**Summary of density and volume per atom for crystals of space group Fmmm**

For 10 crystals of space group Fmmm, the density and volume per atom were calculated in VASP with PBEsol, and the table collects the results. The mean atomic mass was derived from the formula rather than computed.

```
crystal  mean atomic mass (u)  density (g/cm³)  volume per atom (Å³)
B                       10.81              2.7                   6.7
HBr                     40.46              2.9                  23.4
Re                     186.21             19.8                  15.6
Sb                     121.76              7.8                  25.9
Tl                     204.38             11.5                  29.4
Na                      22.99              1.1                  36.3
Si                      28.09              3.3                  14.2
Y                       88.91              4.6                  31.8
Hf                     178.49             12.7                  23.4
Nb                      92.91              8.4                  18.3
```

For volume per atom, the extremes were Na at 36.3 Å³ and B at 6.7 Å³. No clear relation between mean atomic mass and volume per atom showed up in this table.